I calculated the ionisation energy, band gap and mean nearest-neighbour distance of 17 films with (010) faces that contain arsenic with r2SCAN. The program used was the unnamed code. The results are collected in the table.

```
crystal               crystal structure                     film  ionisation energy (eV)  band gap (eV)  mean nearest-neighbour distance (Å)
In5AsP3N(010)                      Imm2                    6.1 Å                     4.9            0.3                               2.4325
FeAsSe(010)                      P2_1/c                    5.8 Å                     4.9            0.3                               2.2888
RuAs2(010)                         Pnnm                   12.3 Å                     5.3            0.4                               2.4207
Cs6InAs3(010)                    P2_1/m                   12.9 Å                     1.8            0.5                               3.2061
Al5Ga5In5Sb6As9(010)                  –  10 Å, Sb at the surface                     4.7            0.5                               2.5200
In3Sb2As(010)                      Imm2                   13.8 Å                     4.8            0.6                               2.7098
AlGaAsP(010)                         Cm                    5.9 Å                     5.6            0.7                               2.3625
Al3Ga3Sb2As4(010)                    Cm                   12.5 Å                     4.9            0.9                               2.4827
CdPbAsP(010)                         Cc                    4.3 Å                     5.4            1.0                               2.5494
Ba2ZnAsN(010)                    P2_1/m                    8.3 Å                     2.9            1.0                               2.2439
In3AsP2(010)                       Imm2                   12.6 Å                     5.3            1.2                               2.5536
AlGa2AsP2(010)                        –  12 Å, As at the surface                     5.6            1.4                               2.3562
AlGa3As2P2(010)                      Cm                    7.9 Å                     5.5            1.5                               2.3593
Al2Ga2AsP3(010)                      Cm                    7.9 Å                     5.7            1.6                               2.3427
In5Sb2AsP2(010)                      Cm                    4.4 Å                     5.3            1.8                               2.5723
CuPbAsO4(010)                       P-1                   11.4 Å                     5.6            2.3                               1.8067
Al2GaAsP2(010)                     Imm2                    3.9 Å                     5.9            2.4                               2.3051
```

The columns for ionisation energy and band gap show a trend. The band gap mostly increases as the ionisation energy increases. Comparing RuAs2(010) and Ba2ZnAsN(010) shows an exception. The ionisation energy is higher for RuAs2(010) (5.3 eV) than for Ba2ZnAsN(010) (2.9 eV). The band gap, however, is smaller for RuAs2(010) (0.4 eV) than for Ba2ZnAsN(010) (1.0 eV). AlGaAsP(010) and In5Sb2AsP2(010) are another exception. AlGaAsP(010) has the higher ionisation energy, with 5.6 eV against 5.3 eV. Still, its band gap of 0.7 eV is smaller than the 1.8 eV of In5Sb2AsP2(010). AlGaAsP(010) has an ionisation energy of 5.6 eV, and Al2Ga2AsP3(010) has 5.7 eV. These are nearly the same. Their values of band gap, 0.7 eV and 1.6 eV, are clearly different.